In the following table I have gathered the maximum shift of a host atom and outward shift of the neighbours of 6 aluminium vacancies in crystals that contain carbon, which were obtained from PBEsol calculations carried out in GPAW 26.7.0.

\begin{tabular}{lrrrr}
\hline
crystal & crystal structure & defect & max. shift of a host atom (Å) & mean outward shift of neighbours (Å) \\
\hline
Ti3AlC & Pm-3m & Al vacancy, cell of 34 atoms & 0.1 & 0.0 \\
Al4C3 & R-3m & Al vacancy (site 2 of 2), cell of 27 atoms & 0.3 & 0.2 \\
ScAlTeC & R3m & Al vacancy, cell of 27 atoms & 0.5 & 0.5 \\
Ti4AlInC2 & P-6m2 & Al vacancy, −1.5\% biaxial strain in the (0001) plane, cell of 31 atoms & 0.0 & 0.0 \\
Ti4AlAsC2 & P-6m2 & Al vacancy, cell of 31 atoms & 0.0 & 0.0 \\
ScAl3C3 & P6\_3/mmc & Al vacancy (3-fold site), cell of 41 atoms & 0.1 & 0.0 \\
\hline
\end{tabular}

Among the 3 crystals that contain titanium, the maximum shift of a host atom averages 0.0 Å, whereas the other crystals average 0.3 Å. In most cases, the crystals with a larger outward shift of the neighbours are also the ones whose maximum shift of a host atom is larger, so the two properties tend to rise together.